The table lists the density of states near the Fermi level and work function of 11 films with (0001) faces, which we calculate with r2SCAN+rVV10 in VASP 6.6.1. The structures come from a prior relaxation with r2SCAN.

```
crystal       crystal structure    film  DOS within 0.2 eV of the Fermi level (states/eV per atom)  work function (eV)
AgAu2(0001)           CdI2 type  21.1 Å                                                       0.27                5.07
BaPb3(0001)                R-3m  22.6 Å                                                       0.45                3.12
Cu2Sn3(0001)           P6_3/mmc   6.3 Å                                                       0.60                4.21
NbSi2(0001)              P6_222  13.1 Å                                                       0.61                4.11
LuAl3(0001)            P6_3/mmc   9.2 Å                                                       0.61                4.09
Zr3N2(0001)                R-3c  10.4 Å                                                       0.66                4.58
Ti3N2(0001)                R-3c   9.5 Å                                                       0.73                4.60
WMo2(0001)            CdI2 type  13.6 Å                                                       0.79                4.21
Ni3S2(0001)                 R32   4.7 Å                                                       1.16                5.42
Ti3Pb(0001)            P6_3/mmc   9.5 Å                                                       1.43                4.32
Sc3Al(0001)            P6_3/mmc   9.9 Å                                                       1.44                3.83
```

Sorting by the density of states near the Fermi level leaves the work function without any clear pattern. The density of states near the Fermi level ranges from 0.27 states/eV per atom for AgAu2(0001) to 1.44 states/eV per atom for Sc3Al(0001).